The maximum atomic spin moments in this table belong to 9 crystals of space group P-6m2 and result from calculations with PBE in CP2K 2026.2. The structures come from an earlier relaxation with PBEsol, not with the method used here. You do not need a calculation for the mean atomic mass, since the formula already gives it.

| crystal | max. spin moment of an atom (μB) | mean atomic mass (u) |
|---|---|---|
| HfTiN2 | 0.6 | 64 |
| Fe6PbBi | 2.6 | 94 |
| Mn3Fe3Ge2 | 1.9 | 60 |
| Co5Ni2SiGe3 | 1.0 | 60 |
| Fe12SnPbBi2 | 2.5 | 88 |
| LiMn6In3Sb3 | 2.8 | 80 |
| Ti2VCo2Ge | 0.0 | 56 |
| VAlHN2 | 0.9 | 21 |
| LiIn3Fe6Sb3 | 2.2 | 81 |

You can see a tendency for the maximum atomic spin moment to be larger where the mean atomic mass is higher. Fe12SnPbBi2 and LiMn6In3Sb3 go against the tendency. The mean atomic mass of Fe12SnPbBi2 is higher (88 u, compared with 80 u), and still its maximum atomic spin moment is smaller: 2.5 μB compared with 2.8 μB.